All values in this table were calculated with PBEsol, using Quantum ESPRESSO. It covers the longitudinal speed of sound, transverse speed of sound and band gap of 9 crystals that contain sulfur.

```
crystal           longitudinal speed of sound (km/s)  transverse speed of sound (km/s)  band gap (eV)
Ca2MgSO6 (Fm-3m)                                8.67                              5.08          2.912
Zn2BeS3 (Imm2)                                  6.13                              3.36          2.876
NaInS2 (R-3m)                                   4.78                              2.76          1.785
Ba2TeS (P4/mmm)                                 3.70                              2.09          1.544
NaBiS2 (R-3m)                                   3.88                              2.24          1.394
LiNbS3 (R-3)                                    4.59                              2.64          0.905
Ba3MgS4 (Pm-3m)                                 4.63                              2.61          0.736
MgHgS2 (R3m)                                    4.00                              1.80          0.657
Hg4Te3S (P-43m)                                 2.75                              1.14          0.000
```

The upper end of the band gap range was 2.912 eV, for Ca2MgSO6. The lower end was 0.000 eV, for Hg4Te3S. In most cases, the crystals with the higher transverse speed of sound also showed the larger band gap. LiNbS3 and Ba2TeS went against this trend. LiNbS3 had the higher transverse speed of sound of the two (2.64 km/s against 2.09 km/s), yet its band gap was smaller: 0.905 eV against 1.544 eV.